Mean nearest-neighbour distance, density of states near the Fermi level and surface energy of films with (100) faces

Listed below are the mean nearest-neighbour distance, density of states near the Fermi level and surface energy of 9 films with (100) faces, as calculated with r2SCAN in VASP.

\begin{tabular}{lrrrrr}
\hline
crystal & crystal structure & film & mean nearest-neighbour distance (Å) & DOS within 0.2 eV of the Fermi level (states/eV per atom) & surface energy (J/m²) \\
\hline
IrRu3(100) & Imm2 & 5.4 Å & 2.52 & 1.39 & 3.54 \\
RuMo(100) & C2 & 7.0 Å & 2.51 & 1.01 & 2.84 \\
TiW(100) & Cmmm & 11.0 Å & 2.67 & 1.20 & 2.79 \\
Ti3MoN2(100) & Imm2 & 6.2 Å & 2.01 & 0.71 & 1.98 \\
TiAl(100) & P4/nmm & 7.0 Å & 2.72 & 0.82 & 1.81 \\
Al4RuMo(100) & Cmmm & 4.5 Å & 2.59 & 0.80 & 1.78 \\
Ti2Ag2SiGe(100) & Pmn2\_1 & 3.8 Å & 2.59 & 0.75 & 1.37 \\
Pt2SiGe(100) & Pmn2\_1 & 3.6 Å & 2.43 & 0.53 & 0.98 \\
BaPtSi3(100) & I4mm & 6.6 Å & 2.62 & 0.49 & 0.89 \\
\hline
\end{tabular}

On the whole, density of states near the Fermi level follows surface energy: where the surface energy is higher, the density of states near the Fermi level tends to be higher. For Ti3MoN2(100) and Al4RuMo(100) the tendency is reversed: surface energy 1.98 J/m² against 1.78 J/m², density of states near the Fermi level 0.71 states/eV per atom against 0.80 states/eV per atom, so Ti3MoN2(100) has the higher surface energy but the lower density of states near the Fermi level. The highest density of states near the Fermi level in the table belongs to IrRu3(100), at 1.39 states/eV per atom, and the lowest to BaPtSi3(100), at 0.49 states/eV per atom. For the crystals that contain silicon, 3 in number, the mean density of states near the Fermi level is 0.59 states/eV per atom. The rest come to 0.99 states/eV per atom.